**Formation energy, maximum atomic spin moment and band gap on the k-point mesh computed for a set of crystals of space group R-3**

Computed values of the formation energy, maximum atomic spin moment and band gap on the k-point mesh are given for 7 crystals of space group R-3. We used PBE+U within VASP. Zero stands for any gap under 0.1 eV.

\begin{tabular}{lrrr}
\hline
crystal & formation energy (eV/atom) & max. spin moment of an atom (μB) & gap on the k-point mesh (eV) \\
\hline
BaV2Cd2O8 & -2.328 & 0.0 & 3.07 \\
RbV3O6F & -2.469 & 1.1 & 1.35 \\
CaV2Ni2O8 & -2.190 & 1.8 & 3.25 \\
BaCo2Bi2O8 & -1.523 & 2.7 & 0.00 \\
NaCr3Al4O12 & -2.603 & 2.7 & 0.00 \\
SrFe2P2O8 & -2.499 & 3.8 & 0.35 \\
GdGaRh5 & -0.384 & 6.9 & 0.00 \\
\hline
\end{tabular}

The maximum atomic spin moment reaches its maximum of 6.9 μB for GdGaRh5. Its minimum, 0.0 μB, belongs to BaV2Cd2O8. We observe an inverse trend between the band gap on the k-point mesh and the maximum atomic spin moment. Exceptions may occur. Compare SrFe2P2O8 with BaCo2Bi2O8. The band gap on the k-point mesh is larger for SrFe2P2O8 (0.35 eV against 0.00 eV). The maximum atomic spin moment is larger for SrFe2P2O8 (3.8 μB against 2.7 μB). The mean maximum atomic spin moment is 1.0 μB over the 3 crystals that contain vanadium. It is 4.0 μB over the remaining crystals.